Below are 14 point defects in crystals that contain magnesium. For each one, the table gives change in volume per atom and distance to the site's neighbours. The values come from PBE calculations in the unnamed plane-wave code.

| crystal | crystal structure | defect | change in volume (%) | mean distance to neighbours (Å) |
|---|---|---|---|---|
| Mg4Te3S | P3m1 | Se-doped, cell of 32 atoms | -1.598 | 2.62 |
| MgHgS2 | P-4m2 | Au-doped, cell of 32 atoms | -0.870 | 2.51 |
| Ca2Mg4AsN3 | Cm | Na-doped, cell of 30 atoms | -0.378 | 2.72 |
| Mg3ZnO4 | R-3m | N-doped, cell of 72 atoms | 0.388 | 2.16 |
| Mg5Al3 | Amm2 | Cd-doped, cell of 64 atoms | 0.436 | 3.09 |
| MgZn5O6 | Cm | 10% Fe | 0.442 | 1.99 |
| MgZnSe2 | P3m1 | 11.1% Ga | 0.446 | 2.57 |
| MgO | wurtzite | 6.25% N | 0.684 | 2.07 |
| MgMnTe2 | P-4m2 | Ca-doped, cell of 32 atoms | 1.598 | 3.03 |
| MgZnSeS | P3m1 | Cl-doped, cell of 48 atoms | 1.619 | 2.66 |
| MgZn3Cd2O6 | C2 | 25% Sb | 1.767 | 2.16 |
| Mg2ZnSe2S | I-4m2 | 20% As | 1.827 | 2.70 |
| MgZn3O4 | P3m1 | F-doped, cell of 32 atoms | 1.961 | 2.19 |
| Mg2As2O7 | C2/m | Bi-doped, cell of 33 atoms | 4.230 | 2.01 |

Is change in volume per atom related to distance to the site's neighbours in this table? Not in any clear way. Compare MgZn5O6 with 10% Fe and Bi-doped Mg2As2O7. The distance to the site's neighbours is almost equal (1.99 Å, 2.01 Å). The change in volume per atom is not (0.442 %, 4.230 %).